This log entry collects the density, volume per atom, band gap and effective electron mass of 13 crystals that contain lead, calculated at the PBE level in VASP.

| crystal | structure | density (g/cm³) | volume per atom (Å³) | band gap (eV) | electron mass (mₑ) |
|---|---|---|---|---|---|
| Mg2Pb4SeS5 | P3m1 | 4.865 | 31.76 | 1.3 | 0.55 |
| Hg2Pb2Se3S | Pm | 7.462 | 30.17 | 0.4 | 0.14 |
| BaPbSO | R3m | 6.503 | 25.06 | 1.9 | 0.29 |
| ZnPb3S4 | R-3m | 6.985 | 24.23 | 0.3 | 0.27 |
| Ca3PbF8 | Pm-3m | 4.428 | 14.98 | 5.1 | 1.11 |
| Zr3Sn2Pb5O15 | R3m | 8.033 | 14.78 | 2.6 | 0.67 |
| Ba2Hf3PbO9 | P4/mmm | 8.769 | 14.66 | 3.4 | 0.91 |
| Sn2Pb4Sb2O13 | Imm2 | 8.191 | 14.65 | 1.3 | 0.30 |
| SrZrSnPbO6 | Pm | 6.891 | 14.48 | 2.4 | 0.44 |
| BaSn3Pb2O9 | P4/mmm | 8.163 | 14.26 | 0.8 | 0.20 |
| ZrIn2PbO6 | R32 | 7.375 | 14.05 | 1.8 | 0.91 |
| ScTaPb2O6 | Fm-3m | 8.859 | 13.80 | 2.6 | 0.28 |
| HfTi2Pb3O9 | P4/mmm | 8.752 | 13.15 | 1.7 | 0.76 |

The largest effective electron mass in the table belongs to Ca3PbF8 (1.11 mₑ), the smallest effective electron mass to Hg2Pb2Se3S (0.14 mₑ). Sorting by effective electron mass roughly sorts by band gap as well, with a larger effective electron mass usually meaning a larger band gap.

Not every pair follows the tendency. The effective electron mass of HfTi2Pb3O9 is larger than that of ScTaPb2O6 (0.76 mₑ versus 0.28 mₑ), while its band gap of 1.7 eV is smaller than the 2.6 eV of ScTaPb2O6. A further pair goes against the trend as well. Compared with BaPbSO, Mg2Pb4SeS5 has the larger effective electron mass, 0.55 mₑ against 0.29 mₑ, but its band gap, at 1.3 eV, is smaller than the 1.9 eV of BaPbSO. The 4 crystals that contain sulfur have a mean effective electron mass of 0.31 mₑ, against 0.62 mₑ for the rest.